**Overview of density and mean nearest-neighbour distance in crystals that contain bismuth**

The table lists the density and mean nearest-neighbour distance of 6 crystals that contain bismuth, calculated with PBE in VASP. Mean atomic masses are taken from the formulas, while all other values are calculated.

```
crystal	structure	density (g/cm³)	mean nearest-neighbour distance (Å)	mean atomic mass (u)
BiSbO4	P-4m2	8.21	2.1819	66
Ca3BiPO7	I4mm	4.44	1.9823	39
LiBiF6	R-3	4.62	2.0415	41
Pt4Bi7Sb	R3	12.51	2.7822	197
In5Bi3	I4/mcm	8.33	3.2916	150
GaIn3Bi4	Cm	6.74	2.8822	156
```

The mean nearest-neighbour distance ranges from 1.9823 Å for Ca3BiPO7 to 3.2916 Å for In5Bi3. As a tendency, the mean nearest-neighbour distance grows with the mean atomic mass across these crystals. Pt4Bi7Sb has a higher mean atomic mass than In5Bi3 (197 u against 150 u), yet its mean nearest-neighbour distance is smaller: 2.7822 Å against 3.2916 Å.